Calculated substitution energy and maximum gap near the Fermi level of copper-doped crystals

The following table gives the calculated substitution energy and maximum gap near the Fermi level for each of 16 copper-doped crystals. All values were obtained with r2SCAN in VASP 6.6.1.

```
crystal	crystal structure	defect	substitution energy (eV)	max. gap near the Fermi level (eV)
Ge3SnTe3Se	Pm	Cu-doped, cell of 32 atoms	0.537	0.5
PtS	P4_2/m	Cu-doped, cell of 32 atoms	0.701	0.2
BaNiO2	Cmcm	Cu-doped, cell of 32 atoms	0.814	0.4
CdHg2Te3	C2	Cu-doped, cell of 24 atoms	0.873	0.8
KNa2BN2	I4/mmm	Cu-doped, cell of 30 atoms	1.402	2.3
CdTe	wurtzite	Cu-doped, cell of 36 atoms	1.511	1.1
ZnCd3Te2S2	Cmm2	Cu-doped, cell of 32 atoms	1.575	0.9
ZnAg2SiS4	Pc	Cu-doped, cell of 32 atoms	1.649	2.0
Zn2Cd2HgS5	R3m	Cu-doped, cell of 40 atoms	1.908	1.1
ZnO	rock salt	Cu-doped, cell of 32 atoms	1.980	0.8
ZnGeN2	Pna2_1	Cu-doped, cell of 32 atoms	2.284	1.4
ZnGeO3	R-3	Cu-doped, cell of 40 atoms	2.496	1.6
LiBr	wurtzite	Cu-doped, cell of 36 atoms	2.895	3.4
Li2ZrTeO6	R3	Cu-doped, cell of 40 atoms	3.571	1.3
MgS	P6_3mc	Cu-doped, cell of 32 atoms	3.665	3.2
Al2O3	R-3c	Cu-doped, cell of 40 atoms	7.267	5.2
```

On the whole, crystals with a larger maximum gap near the Fermi level also have a higher substitution energy. Consider, as a counterexample, Cu-doped KNa2BN2 and Cu-doped ZnO. The maximum gap near the Fermi level is 2.3 eV for Cu-doped KNa2BN2 and 0.8 eV for Cu-doped ZnO, whereas the substitution energy is 1.402 eV and 1.980 eV, so the substitution energy of Cu-doped KNa2BN2 is lower despite its larger maximum gap near the Fermi level. Consider, too, Cu-doped ZnAg2SiS4 and Cu-doped Li2ZrTeO6. Here Cu-doped ZnAg2SiS4 has the larger maximum gap near the Fermi level, 2.0 eV against 1.3 eV, while its substitution energy of 1.649 eV is lower than that of Cu-doped Li2ZrTeO6 (3.571 eV). The maximum gap near the Fermi level ranges from 0.2 eV for Cu-doped PtS to 5.2 eV for Cu-doped Al2O3.

All defects considered here are neutral. Their energies are given for atoms exchanged with the pure elements.